# Change in volume per atom and distance to the site's neighbours of point defects in crystals that contain silicon

The table below lists the change in volume per atom and distance to the site's neighbours of 13 point defects in crystals that contain silicon, which we calculate with PBE in the unnamed code.

| crystal | crystal structure | defect | change in volume (%) | mean distance to neighbours (Å) |
|---|---|---|---|---|
| W3MoSi8 | C2/m | Ga-doped, cell of 36 atoms | 0.49 | 2.6589 |
| SiGe3 | Cm | 5.56% Ga | -0.06 | 2.4598 |
| Ti2TaVSi4 | Pmm2 | Nb-doped, cell of 32 atoms | 1.21 | 2.8197 |
| In4SiGe3O14 | R-3m | Sn-doped, cell of 44 atoms | 2.21 | 2.0753 |
| WSiC2 | P3m1 | 16.7% Sc | 1.96 | 2.1532 |
| TiSiC2 | Cm | 10% Sb | 2.12 | 2.1179 |
| NiPd2Pt5Si8 | Pm | 12.5% Ga | 0.80 | 2.6364 |
| Si4GeSnC2 | Pm | Sb-doped, cell of 32 atoms | 1.89 | 2.3033 |
| Si2Ge13Sn | P3m1 | 2.56% In | 0.94 | 2.6179 |
| TaSi5C6 | P3m1 | P-doped, cell of 48 atoms | 2.34 | 2.1691 |
| HfTiSi4 | C2/m | Sc-doped, cell of 36 atoms | 0.13 | 2.7492 |
| Si2GeSn | P3m1 | 5.56% Ga | 0.12 | 2.5247 |
| SiO2 | P6_322 | As-doped, cell of 36 atoms | 2.12 | 2.2732 |

Crystals with a larger change in volume per atom mostly have a smaller distance to the site's neighbours. One departure is seen for Nb-doped Ti2TaVSi4, whose change in volume per atom of 1.21 % is larger than the -0.06 % of SiGe3 with 5.56% Ga, while its distance to the site's neighbours of 2.8197 Å is larger than the 2.4598 Å of SiGe3 with 5.56% Ga. A mean change in volume per atom of 2.08 % holds for the 4 crystals that contain carbon, against 0.88 % for the remaining ones. The table places P-doped TaSi5C6 at one end of the change in volume per atom range, with 2.34 %, and SiGe3 with 5.56% Ga at the other, with -0.06 %.